The table below lists the ionisation energy and band gap of 13 films that contain indium, all calculated with PBE+D3(BJ) in VASP. The crystal structures had been relaxed beforehand with PBEsol.

```json
[
  {"crystal": "In4SbPN2(100)", "crystal structure": "–", "film": "8 Å, Sb at the surface", "ionisation energy (eV)": 5.0, "band gap (eV)": 1.002},
  {"crystal": "Ga2In3SbAs4(100)", "crystal structure": "Imm2", "film": "4.2 Å", "ionisation energy (eV)": 4.9, "band gap (eV)": 0.972},
  {"crystal": "Al2In2PN3(010)", "crystal structure": "Cm", "film": "8.8 Å", "ionisation energy (eV)": 5.3, "band gap (eV)": 0.911},
  {"crystal": "In2SbAs(110)", "crystal structure": "–", "film": "9 Å, Sb at the surface", "ionisation energy (eV)": 4.4, "band gap (eV)": 0.654},
  {"crystal": "Al2InP3(11-20)", "crystal structure": "P3m1", "film": "7.9 Å", "ionisation energy (eV)": 5.6, "band gap (eV)": 1.397},
  {"crystal": "In2AsP(110)", "crystal structure": "–", "film": "9 Å, P at the surface", "ionisation energy (eV)": 5.1, "band gap (eV)": 0.930},
  {"crystal": "GaIn2Sb3(11-20)", "crystal structure": "P3m1", "film": "9.0 Å", "ionisation energy (eV)": 4.5, "band gap (eV)": 0.664},
  {"crystal": "InAs(110)", "crystal structure": "zinc blende", "film": "6.4 Å", "ionisation energy (eV)": 4.9, "band gap (eV)": 0.400},
  {"crystal": "AlInAsP(11-20)", "crystal structure": "P3m1", "film": "8.1 Å", "ionisation energy (eV)": 5.3, "band gap (eV)": 1.484},
  {"crystal": "GaInSbAs(11-20)", "crystal structure": "R3m", "film": "6.5 Å", "ionisation energy (eV)": 4.7, "band gap (eV)": 0.209},
  {"crystal": "InTe(010)", "crystal structure": "C2/m", "film": "8.9 Å", "ionisation energy (eV)": 4.9, "band gap (eV)": 0.553},
  {"crystal": "AlIn2Sb2P(010)", "crystal structure": "Cm", "film": "4.4 Å", "ionisation energy (eV)": 5.1, "band gap (eV)": 1.482},
  {"crystal": "AlGaInAs3(010)", "crystal structure": "Imm2", "film": "8.2 Å", "ionisation energy (eV)": 5.0, "band gap (eV)": 0.999}
]
```

AlInAsP(11-20) stands out with the largest band gap, 1.484 eV, whereas the smallest value, 0.209 eV, is found for GaInSbAs(11-20). As a rule, though not in every case, the crystals with a higher ionisation energy are also those with a larger band gap. Al2In2PN3(010) and In4SbPN2(100) run against this tendency. Although the ionisation energy of Al2In2PN3(010) is higher, 5.3 eV as against 5.0 eV, its band gap (0.911 eV) is smaller than that of In4SbPN2(100) (1.002 eV). Averaged over the 5 crystals that contain aluminium, the band gap is 1.255 eV, whereas the remaining crystals average 0.673 eV.